Computed maximum atomic spin moments for a set of crystals that contain tantalum

In the table, 14 crystals that contain tantalum are listed together with their maximum atomic spin moments, obtained from PBEsol calculations performed in GPAW 26.7.0. The crystal structures used here had previously been relaxed with PBE. Unlike the other columns, the mean atomic mass is obtained directly from the composition.

| crystal | max. spin moment of an atom (μB) | mean atomic mass (u) |
|---|---|---|
| Ta2GaFe3 (P6_3/mmc) | 1.590 | 100 |
| Ta3NbCo8 (R3m) | 0.246 | 92 |
| TaVSe4 (Cmmm) | 1.553 | 91 |
| TaVSe5 (I4mm) | 0.605 | 90 |
| TaNb2VSe8 (Cmmm) | 1.221 | 87 |
| TaRuPb2O6 (Fm-3m) | 0.449 | 79 |
| TaFePb2O6 (P4/mmm) | 3.418 | 75 |
| Ta5Cr3Al2C6 (P3m1) | 1.600 | 74 |
| Ta3Fe3S8 (R-3m) | 2.470 | 69 |
| TaCrMo4N6 (P3m1) | 0.000 | 58 |
| TaVS5 (Pm) | 0.000 | 56 |
| TaCrO4 (Cmmm) | 2.661 | 49 |
| TiTaO4 (I4_1md) | 0.565 | 49 |
| TaNb2VO8 (Cmmm) | 1.865 | 45 |

A comparison of TaFePb2O6 and Ta5Cr3Al2C6 shows that a similar mean atomic mass (75 u, 74 u) does not imply a similar maximum atomic spin moment (3.418 μB, 1.600 μB). When the maximum atomic spin moment is compared with the mean atomic mass across the table, no systematic trend emerges. A mean maximum atomic spin moment of 2.493 μB is obtained for the 3 crystals that contain iron, compared with 0.979 μB for the others.

No statement on the synthesis of these crystals is implied by the calculations, and a number of them are hypothetical.